Crystals that contain copper: formation energy, density and minimum direct gap

This page collects calculated formation energy, density and minimum direct gap for 17 crystals that contain copper. The calculations used PW91 in SIESTA 5.4.2. Mean atomic masses were not calculated. They were taken from the formulas.

| crystal | mean atomic mass (u) | formation energy (eV/atom) | density (g/cm³) | minimum direct gap (eV) |
|---|---|---|---|---|
| InCuO2 (P6_3/mmc) | 52.6 | -1.1263 | 6.052 | 0.49 |
| Na3CuCl4 (P-43m) | 34.3 | -1.6292 | 2.129 | 2.01 |
| Na3CuBr4 (P-43m) | 56.5 | -1.4448 | 2.974 | 1.93 |
| ScInCu2O4 (P2/m) | 43.9 | -1.7734 | 5.289 | 1.25 |
| Rb2Ti2Cu2PN3 (Fmm2) | 46.7 | -0.7251 | 4.055 | 0.97 |
| CuSbS2 (Pnma) | 62.4 | -0.2622 | 4.772 | 0.86 |
| LaCuNCl (R3m) | 63.0 | -1.1858 | 4.391 | 2.26 |
| BaCu2Se2 (I4/mmm) | 84.5 | -0.9137 | 6.345 | 0.51 |
| BaCu2S2 (I4/mmm) | 65.7 | -1.0365 | 5.569 | 0.54 |
| AlInCu2O4 (P2/m) | 41.6 | -1.5533 | 5.645 | 0.97 |
| AlCuO2 (R-3m) | 30.6 | -2.1126 | 4.957 | 2.73 |
| CuRhO2 (R-3m) | 49.6 | -0.6691 | 6.827 | 0.96 |
| Na3CuI4 (P-43m) | 80.0 | -1.2131 | 3.372 | 2.36 |
| GaInCu2O4 (P2/m) | 47.0 | -1.1962 | 6.052 | 0.39 |
| YTi2CuO6 (Pmn2_1) | 34.4 | -2.8487 | 5.006 | 1.02 |
| AlCuO2 (P6_3/mmc) | 30.6 | -2.1126 | 4.957 | 2.55 |
| GaCuO2 (P6_3/mmc) | 41.3 | -1.3284 | 6.003 | 1.41 |

CuSbS2 has the highest formation energy here (-0.2622 eV/atom). YTi2CuO6 has the lowest (-2.8487 eV/atom). Where the formation energy is higher, the mean atomic mass is usually higher too. An example against the trend: Rb2Ti2Cu2PN3 has a formation energy of -0.7251 eV/atom, Na3CuI4 one of -1.2131 eV/atom. The mean atomic mass of Rb2Ti2Cu2PN3 is 46.7 u, which is lower than 80.0 u for Na3CuI4. The tendency also fails for CuRhO2 and LaCuNCl. CuRhO2 has a higher formation energy than LaCuNCl (-0.6691 eV/atom vs. -1.1858 eV/atom). Its mean atomic mass, however, is lower than that of LaCuNCl (49.6 u vs. 63.0 u). The series Na3CuCl4 -1.6292 eV/atom, Na3CuBr4 -1.4448 eV/atom, Na3CuI4 -1.2131 eV/atom changes one element down a group. The formation energy goes up with every step. Calculations like these do not show which crystals can be made. A few of the crystals listed exist only on paper.